Each row is one of 13 films with (11-20) faces, with its calculated band gap, work function, mean nearest-neighbour distance and surface energy. The method was PBE, and the program was VASP 6.6.1.

| crystal | crystal structure | film | band gap (eV) | work function (eV) | mean nearest-neighbour distance (Å) | surface energy (J/m²) |
|---|---|---|---|---|---|---|
| HfTiN2(11-20) | P-6m2 | 9.2 Å | 0.00 | 3.84 | 2.0951 | 2.5 |
| FeCoNi(11-20) | P3m1 | 6.0 Å | 0.00 | 4.82 | 2.3910 | 2.1 |
| LiCoO2(11-20) | P6_3mc | 5.7 Å | 0.00 | 4.67 | 1.8642 | 1.8 |
| CoPtO2(11-20) | R-3m | 4.3 Å | 0.00 | 4.78 | 1.8876 | 1.6 |
| Cu(11-20) | hcp | 3.8 Å | 0.00 | 4.55 | 2.4798 | 1.5 |
| CoIrSi4(11-20) | R-3m | 5.8 Å | 0.00 | 4.82 | 2.3111 | 1.4 |
| ScNb(11-20) | WC type | 6.1 Å | 0.00 | 3.15 | 2.7972 | 1.3 |
| AgPt(11-20) | WC type | 7.0 Å | 0.00 | 4.50 | 2.7025 | 1.3 |
| NiPdGe(11-20) | P3m1 | 6.1 Å | 0.00 | 4.70 | 2.3923 | 1.1 |
| CoAg(11-20) | WC type | 8.1 Å | 0.00 | 4.19 | 2.4792 | 0.9 |
| AlGaBiSb(11-20) | R3m | 6.7 Å | 0.00 | 4.50 | 2.7192 | 0.4 |
| InPbTe2(11-20) | R-3m | 6.8 Å | 0.00 | 4.56 | 3.0916 | 0.3 |
| Sb(11-20) | R-3m | 4.4 Å | 0.00 | 4.31 | 2.8998 | 0.2 |

- Crystals with a larger mean nearest-neighbour distance tend to have a lower surface energy.
- One exception is ScNb(11-20). Its mean nearest-neighbour distance is larger than that of CoAg(11-20), 2.7972 Å against 2.4792 Å. Yet its surface energy is higher, 1.3 J/m² against 0.9 J/m².
- At the top for mean nearest-neighbour distance stands InPbTe2(11-20), with 3.0916 Å. At the bottom stands LiCoO2(11-20), with 1.8642 Å.
- FeCoNi(11-20) and NiPdGe(11-20) have nearly the same mean nearest-neighbour distance, 2.3910 Å and 2.3923 Å. Their surface energy differs clearly, 2.1 J/m² against 1.1 J/m².